Elastic constant C33 and transverse speed of sound for a set of crystals of space group R-3m

The table below lists the elastic constant C33 and transverse speed of sound of 12 crystals of space group R-3m, calculated with LDA in SIESTA.

```
crystal   C33 (GPa)  transverse speed of sound (km/s)
Mg             77.2                               3.5
SrSi2         100.3                               3.4
InAgSe2       109.3                               1.9
Sn2TeSe        77.9                               2.3
Sb             56.9                               2.2
LiCu3O2       127.3                               1.0
Ti3Pb2S2      119.2                               2.3
CsCd4P3        84.6                               2.1
Sc2Te3         64.1                               2.0
BaZrN2        363.9                               3.8
CuPdO2        578.7                               2.6
HgSnS2        105.5                               1.4
```

At the top of the range in elastic constant C33 sits CuPdO2 with 578.7 GPa, and at the bottom Sb with 56.9 GPa. For these crystals, knowing the elastic constant C33 tells you little about the transverse speed of sound. With 77.2 GPa and 77.9 GPa, Mg and Sn2TeSe are nearly equal in elastic constant C33, yet the transverse speed of sound is 3.5 km/s for Mg and 2.3 km/s for Sn2TeSe.